### Computed mean nearest-neighbour distance, density, extinction coefficient at 589 nm and band gap of crystals of space group P4_2/mnm that contain oxygen

This entry records mean nearest-neighbour distance, density, extinction coefficient at 589 nm and band gap of 6 crystals of space group P4_2/mnm that contain oxygen. The values were calculated with PBEsol, using VASP. With PBEsol, calculated band gaps usually come out smaller than the measured values.

\begin{tabular}{lrrrr}
\hline
crystal & mean nearest-neighbour distance (Å) & density (g/cm³) & extinction coefficient at 589 nm & band gap (eV) \\
\hline
KO & 2.0352 & 2.181 & 0.110 & 1.81 \\
Ta2PdO6 & 2.0013 & 8.779 & 0.662 & 0.00 \\
Ta2ZnO6 & 1.9933 & 8.414 & 0.000 & 2.80 \\
NaO & 1.8994 & 2.143 & 0.007 & 2.24 \\
LiO & 1.7101 & 1.971 & 0.000 & 3.10 \\
BeO & 1.6180 & 2.901 & 0.000 & 7.05 \\
\hline
\end{tabular}

In most pairs of crystals, the one with the higher extinction coefficient at 589 nm had the smaller band gap. Down the group (LiO 0.000, NaO 0.007, KO 0.110), the extinction coefficient at 589 nm went up step by step.